Crystals that contain gold, computed elastic constant C13, shear modulus and elastic constant C44

This table holds calculated elastic constant C13, shear modulus and elastic constant C44 for 11 crystals that contain gold. The calculations used SevenNet-0 as implemented in SevenNet.

| crystal | structure | C13 (GPa) | shear modulus (GPa) | C44 (GPa) |
|---|---|---|---|---|
| InAuBi | P4/nmm | 41 | 7.07 | 4.50 |
| Co2Au | I4/mmm | 100 | 45.53 | 58.99 |
| AlAuTe2 | P3m1 | 37 | 8.88 | 8.21 |
| Zr3Au4 | R-3 | 118 | 17.62 | 16.64 |
| InAg2Au | P4/mmm | 81 | 9.74 | 8.76 |
| InAuTeSe | R3m | 13 | 6.83 | 3.34 |
| La2Ti3AuSi4 | P-4m2 | 90 | 34.98 | 37.75 |
| Ni5Au3 | I4/mmm | 182 | 32.24 | 61.05 |
| Tl2AgAuO4 | P-6m2 | 77 | 16.17 | 6.30 |
| La2Co3AuSi4 | P-4m2 | 102 | 38.51 | 45.31 |
| CsAuC2N2 | R-3 | 9 | 4.49 | 3.33 |

A higher elastic constant C13 mostly goes with a higher elastic constant C44 in this table. One case against the trend: for Zr3Au4 the elastic constant C13 is 118 GPa and the elastic constant C44 is 16.64 GPa, for Co2Au the elastic constant C13 is 100 GPa and the elastic constant C44 is 58.99 GPa. The higher elastic constant C13 here comes with the lower elastic constant C44.